Below are band gaps of 15 crystals that contain scandium. None of the values is measured. They were computed in VASP 6.6.1 with LAK. These calculations start from structures relaxed with PBE. The mean atomic mass is not a calculated result. It follows from the formula.

```
crystal    structure  band gap (eV)  mean atomic mass (u)
ScGeSbTe4      I-4m2           0.00                 107.1
ScNb2AsS4      P-3m1           0.00                  54.2
Sc2AlRu3       P-3m1           0.00                  70.0
ScTiN2        P4/mmm           0.00                  30.2
ScAl2Ru3       P-3m1           0.00                  67.0
Sc2Ni2Sn      P4/mbm           0.00                  65.2
CuScO2        P4/mmm           0.00                  35.1
YScN2             Cm           0.67                  40.5
Sc3In2N5      I4/mmm           0.97                  43.5
Y2Sc2GaN5        R3m           1.02                  40.7
ScNbO4          Cmmm           2.59                  33.6
ScAl5N6          R32           3.52                  22.0
ScAlGa2O6         R3           4.81                  30.7
ScPO4       I4_1/amd           5.26                  23.3
K2NaScF6      P4/mmm           5.71                  26.0
```

The 4 crystals that contain oxygen have a mean band gap of 3.17 eV. The others average 1.08 eV. Sorting by band gap roughly reverses the order by mean atomic mass. The crystals with a larger band gap mostly show a lower mean atomic mass. The trend fails for Sc3In2N5 and ScTiN2. By band gap, Sc3In2N5 is ahead: 0.97 eV against 0.00 eV. By mean atomic mass, the result is higher for Sc3In2N5: 43.5 u against 30.2 u.

Whether each crystal can be made is not shown here. Some are purely hypothetical.